Here are 11 crystals that contain tellurium with their band gap and volume per atom. The values come from optPBE-vdW calculations run in VASP.

```
crystal     structure  band gap (eV)  volume per atom (Å³)
SrCa2Te3         C2/c            1.7                34.563
ScInGe2Te5       P3m1            0.0                30.353
GaInTeS2           Cc            1.6                29.709
AlSiTe           R-3m            1.1                28.208
Cu2SiTe3         Imm2            0.0                27.295
MgBe4CdTe6         P3            2.2                26.910
Sn4TeSeS6         R3m            0.2                26.223
Be5CdTe6         P31m            2.0                24.969
W3Te4S2            P1            0.9                24.791
W4Te5S3            Cm            0.8                24.065
HfMoTe2S2       P-6m2            0.0                23.361
```

Band gap and volume per atom don't follow each other in any obvious way here. SrCa2Te3 has the largest volume per atom in the table at 34.563 Å³, and HfMoTe2S2 the smallest at 23.361 Å³.